## Table of lattice parameter a, density and formation energy for crystals of space group P-43m that contain tellurium

The following lattice parameter a, density and formation energy of 6 crystals of space group P-43m that contain tellurium were calculated with SevenNet at the SevenNet-0+D3(BJ) level. Mean atomic masses are taken from the formulas, not from the calculations.

```json
[
  {"crystal": "SrLi3ScTe4", "mean atomic mass (u)": 73.76, "a (Å)": 6.658, "density (g/cm³)": 3.734, "formation energy (eV/atom)": -0.9511},
  {"crystal": "SrLi3InTe4", "mean atomic mass (u)": 81.52, "a (Å)": 6.655, "density (g/cm³)": 4.133, "formation energy (eV/atom)": -0.7070},
  {"crystal": "SrLi3GaTe4", "mean atomic mass (u)": 76.51, "a (Å)": 6.515, "density (g/cm³)": 4.134, "formation energy (eV/atom)": -0.6975},
  {"crystal": "SrLi3AlTe4", "mean atomic mass (u)": 71.76, "a (Å)": 6.483, "density (g/cm³)": 3.937, "formation energy (eV/atom)": -0.7533},
  {"crystal": "Hg4Te3Se", "mean atomic mass (u)": 158.02, "a (Å)": 6.473, "density (g/cm³)": 7.738, "formation energy (eV/atom)": -0.1189},
  {"crystal": "VCu3Te4", "mean atomic mass (u)": 94.00, "a (Å)": 5.773, "density (g/cm³)": 6.491, "formation energy (eV/atom)": -0.1361}
]
```

- There is no crossing: the crystals fall in identical order by formation energy and by density.
- The density ranges from 3.734 g/cm³ for SrLi3ScTe4 to 7.738 g/cm³ for Hg4Te3Se.
- The series SrLi3AlTe4 3.937 g/cm³, SrLi3GaTe4 4.134 g/cm³, SrLi3InTe4 4.133 g/cm³ replaces one element by the next in its group, but the density shows no steady direction.